Below are 12 point defects in crystals that contain bismuth. For each, the table gives maximum atomic spin moment and gap between filled and empty levels as calculated with r2SCAN in VASP.

```
crystal,crystal structure,defect,max. spin moment of an atom (μB),gap between filled and empty levels (eV)
BiAsO4,P2_1/c,"H interstitial, cell of 25 atoms",0.23,1.25
B3BiO6,C2,"B vacancy (4-fold site), cell of 29 atoms",0.70,0.94
BiVO4,I4_1/a,"far pair of Cl dopants, cell of 24 atoms",0.97,0.92
NaTi2BiO6,R3,"Ti vacancy (6-fold site), cell of 29 atoms",0.68,0.74
LiBiO3,R-3,"Bi vacancy, cell of 39 atoms",0.69,0.56
BiFeO3,R3c,"Ag-doped, cell of 30 atoms",3.96,0.53
BiSI,Pnma,"Bi vacancy, cell of 23 atoms",0.18,0.45
Ba2TaBiO6,R-3,"W-doped, cell of 40 atoms",0.70,0.31
YBi2ClO4,P4/mmm,25% Cd,0.16,0.00
MoBiF6,R-3,"Pb-doped, cell of 32 atoms",2.58,0.00
KBiS2,R-3m,"Bi vacancy, cell of 27 atoms",0.13,0.00
MnBi2Te4,–,"12.5% Sn, sheet",4.37,0.00
```

The 8 crystals that contain oxygen have a mean gap between filled and empty levels of 0.66 eV. The others have a mean gap between filled and empty levels of 0.11 eV. In this table, gap between filled and empty levels and maximum atomic spin moment show no clear relation.